For 7 crystals of three elements, the maximum zone-centre phonon frequency without LO shift, volume per atom and minimum optical phonon frequency were calculated with PET-OMat-S, using UPET 0.3.1, and are collected in the table.

```
crystal,"max. phonon at Γ, no LO shift (cm⁻¹)",volume per atom (Å³),min. optical phonon at Γ (cm⁻¹)
LiCu2H6 (P321),1428,7.090,95.29
CaPd2P2 (I4/mmm),424,16.981,60.44
CoCuPt2 (P-6m2),239,13.781,54.47
MnZnO3 (I4/mcm),795,10.010,-288.56
Mg3NCl3 (Pm-3m),337,17.112,-162.62
Sc5Al2N7 (C2/m),685,10.731,115.30
ZnCd2Ge (F-43m),99,20.585,29.07
```

At the top of the range in volume per atom stands ZnCd2Ge with 20.585 Å³. At the bottom stands LiCu2H6 with 7.090 Å³. In general, the maximum zone-centre phonon frequency without LO shift is lower where the volume per atom is larger. Not all crystals follow this pattern. For CaPd2P2, the volume per atom is 16.981 Å³ and thus larger than the 13.781 Å³ of CoCuPt2, while the maximum zone-centre phonon frequency without LO shift of CaPd2P2 (424 cm⁻¹) is higher than that of CoCuPt2 (239 cm⁻¹).

As is customary, imaginary phonon frequencies are reported here with a negative sign. A structure for which they appear is not stable in the form considered.